### Manganese-doped crystals: maximum atomic spin moment and gap between filled and empty levels

Table 1 lists the maximum atomic spin moment and gap between filled and empty levels of 10 manganese-doped crystals, calculated at the r2SCAN level with VASP. Structural relaxation had been carried out beforehand with PBEsol.

| crystal | crystal structure | defect | max. spin moment of an atom (μB) | gap between filled and empty levels (eV) |
|---|---|---|---|---|
| ZrO2 | P4_2/nmc | Mn-doped, cell of 24 atoms | 2.87 | 2.22 |
| LiSiNO | Pca2_1 | Mn-doped, cell of 32 atoms | 3.94 | 1.34 |
| Cd5SeS4 | Cm | Mn-doped, cell of 30 atoms | 4.33 | 1.16 |
| LuAgO2 | R-3m | Mn-doped, cell of 28 atoms | 3.95 | 0.95 |
| ZnO | wurtzite | Mn-doped, cell of 36 atoms | 4.41 | 0.17 |
| Sc2SnPbO6 | R3 | Mn-doped, cell of 30 atoms | 3.73 | 0.00 |
| OsAs2 | Pnnm | Mn-doped, +0.5% biaxial strain in the (010) plane, cell of 24 atoms | 2.89 | 0.00 |
| Ga2InN3 | P3m1 | Mn-doped, cell of 36 atoms | 3.62 | 0.00 |
| SiGe5 | C222_1 | Mn-doped, cell of 24 atoms | 3.55 | 0.00 |
| BiSbTe3 | – | Mn-doped, sheet, cell of 20 atoms | 3.93 | 0.00 |

Although their maximum atomic spin moments are almost equal, 3.94 μB for Mn-doped LiSiNO and 3.93 μB for Mn-doped BiSbTe3, the gaps between filled and empty levels differ markedly: 1.34 eV against 0.00 eV. In the present data, maximum atomic spin moment and gap between filled and empty levels vary largely independently of each other. A mean gap between filled and empty levels of 0.94 eV is found for the 5 crystals that contain oxygen, and one of 0.23 eV for all others.